### Volume per atom and maximum atomic spin moment of crystals of space group Immm

For each of 12 crystals of space group Immm, we calculated the volume per atom and maximum atomic spin moment with PBE+U, using VASP.

```
crystal	volume per atom (Å³)	max. spin moment of an atom (μB)
NaTi4Co3O12	10.4	2.70
MnCd2O3	12.9	4.61
Ca3Fe2O5	13.1	3.67
Sr3CoSb2O9	13.3	2.68
EuFe6Re6	15.0	6.63
BaSr2Mn2O5	16.1	4.31
EuAl4Ga2Pt6	16.9	6.70
Gd3Ga5Ni2Ge4	18.6	6.92
GdRuSiGe	18.9	6.91
LaEuCo2Ge4	19.1	6.64
GdY2Zn4Sn4	23.0	6.96
Gd6GaNi2	25.6	7.02
```

Crystals with a larger volume per atom tend to have a larger maximum atomic spin moment as well, though not without exceptions. Compare Sr3CoSb2O9 and MnCd2O3. The volume per atom of Sr3CoSb2O9 (13.3 Å³) is larger than that of MnCd2O3 (12.9 Å³), but the maximum atomic spin moment of Sr3CoSb2O9 (2.68 μB) is smaller than that of MnCd2O3 (4.61 μB). At the two ends of the maximum atomic spin moment range stand Gd6GaNi2, at the top with 7.02 μB, and Sr3CoSb2O9, at the bottom with 2.68 μB. If we split the table into crystals that contain oxygen and those that do not, the 5 in the first group have a mean maximum atomic spin moment of 3.59 μB and the rest a mean of 6.83 μB. Some of the crystals considered here exist only on paper, and calculations like these do not show which of them can be made.